Listing of maximum zone-centre phonon frequency without LO shift and band gap for crystals that contain silicon

The maximum zone-centre phonon frequency without LO shift and band gap of 8 crystals that contain silicon follow, all computed in CP2K with LDA. As a rule, LDA gives band gaps that are smaller than measured ones.

```
crystal    structure  max. phonon at Γ, no LO shift (cm⁻¹)  band gap (eV)
Ti2SiGe         Pmmm                                 377.4           0.00
Si3C           P-4m2                                 638.7           0.00
V3Si           Pm-3n                                 363.5           0.00
SiSn     zinc blende                                 357.8           0.59
CdSiSb2         P3m1                                 342.3           0.00
Cd3SiTe         Pmmm                                 274.5           0.00
Si3Ge5          P3m1                                 484.9           0.26
Si3Sn          P-4m2                                 465.3           0.23
```

In this set, maximum zone-centre phonon frequencies without LO shift do not follow band gaps in any clear way. The highest maximum zone-centre phonon frequency without LO shift belongs to Si3C (638.7 cm⁻¹), the lowest to Cd3SiTe (274.5 cm⁻¹).